Table: distance to the site's neighbours, change in volume per atom and substitution energy for silver-doped crystals

The following table gives the distance to the site's neighbours, change in volume per atom and substitution energy of 10 silver-doped crystals. Every value in it was calculated with MACE-MPA-0 in MACE.

```
crystal     crystal structure                      defect  mean distance to neighbours (Å)  change in volume (%)  substitution energy (eV)
In                        bcc  Ag-doped, cell of 32 atoms                            3.115                  -1.1                       0.2
In2Au            antifluorite  Ag-doped, cell of 24 atoms                            2.899                   0.1                       0.6
Pt2Si                    P31m  Ag-doped, cell of 27 atoms                            2.878                   0.5                       0.6
CoNiSn4                P4/mmm  Ag-doped, cell of 24 atoms                            2.858                   3.7                       1.0
CdAs2                  I4_122  Ag-doped, cell of 24 atoms                            2.713                  -0.5                       0.5
Na2Ta4O11                R-3c  Ag-doped, cell of 34 atoms                            2.662                   0.3                       3.3
KMgAs                  P6_3mc  Ag-doped, cell of 24 atoms                            2.601                  -0.7                       1.2
MgZn3Cd2O6               P3m1  Ag-doped, cell of 36 atoms                            2.282                   1.7                       3.3
SnSiO4                   Cmmm  Ag-doped, cell of 24 atoms                            2.120                   5.4                       8.4
SiO2                 P4_2/mnm  Ag-doped, cell of 24 atoms                            2.006                   5.1                      10.3
```

Of the crystals in the table, Ag-doped SiO2 has the highest substitution energy (10.3 eV) and Ag-doped In the lowest (0.2 eV). Where the substitution energy is higher, the distance to the site's neighbours is mostly smaller. I would point to Ag-doped In2Au and Ag-doped CdAs2 as a case that goes against this. Although Ag-doped In2Au has the higher substitution energy (0.6 eV, compared with 0.5 eV), its distance to the site's neighbours (2.899 Å) is larger than that of Ag-doped CdAs2 (2.713 Å). Of the crystals in the table, 4 contain oxygen. Their mean substitution energy is 6.3 eV, against 0.7 eV for the remaining ones.

The defect energies refer to neutral defects, with atoms taken from or given to the pure elements.